The following 10 crystals that contain sulfur were calculated with SevenNet-0. The program was SevenNet. The table shows their formation energy and density.

| crystal | formation energy (eV/atom) | density (g/cm³) |
|---|---|---|
| Zr2HfTiS8 (P-4m2) | -1.294 | 4.605 |
| TiPbSO2 (P4/mmm) | -1.766 | 6.945 |
| Pb6Te3SeS2 (P31m) | -0.399 | 6.043 |
| MgZnGaCuS4 (I-4) | -0.836 | 3.583 |
| LiHS (Pcca) | -0.789 | 1.371 |
| ZnIn2S4 (spinel) | -0.605 | 4.527 |
| TiSO5 (Pnma) | -2.095 | 2.680 |
| HfSO (P2_13) | -2.555 | 8.136 |
| Co2CuS4 (spinel) | -0.429 | 4.827 |
| Zn4CdS5 (I-4m2) | -0.769 | 4.155 |

No clear connection between the formation energy and the density can be seen here. The density reaches its maximum for HfSO and its minimum for LiHS. The two values are 8.136 g/cm³ and 1.371 g/cm³. On average, the density is 5.920 g/cm³ for the 3 crystals that contain oxygen, and 4.159 g/cm³ for the rest.

These calculations cannot tell us whether every crystal listed can be made. Some are known only on paper.